We start with a table of 8 crystals that contain aluminium. Its columns show the formation energy and minimum direct gap, each calculated with VASP 6.6.1 at the rVV10 level.

```
crystal	formation energy (eV/atom)	minimum direct gap (eV)
Al2Bi2Te3S3 (Pm)	-0.4431	0.596
AlGa2B2N5 (Imm2)	-0.7433	2.961
AlB2N3 (Fmm2)	-1.1315	3.646
AlGa2BN4 (Cm)	-0.4031	1.799
YAl3N4 (P-43m)	-1.3403	2.956
Al2PN (P-6m2)	-0.0652	0.914
AlSb (zinc blende)	-0.1750	1.025
AlN (WC type)	-0.6508	1.564
```

There is a tendency here: the larger the minimum direct gap, the lower the formation energy. It does not hold for every pair. Not every pair follows this. The formation energy of AlSb (-0.1750 eV/atom) is higher than that of Al2Bi2Te3S3 (-0.4431 eV/atom), even though AlSb has a larger minimum direct gap, 1.025 eV against 0.596 eV. Compare AlGa2B2N5 with YAl3N4. Their minimum direct gap is almost identical, at 2.961 eV and 2.956 eV, yet the formation energy is -0.7433 eV/atom for AlGa2B2N5 and -1.3403 eV/atom for YAl3N4. Bear in mind that these calculations cannot show whether every one of these crystals can be made. Some of them exist only on paper.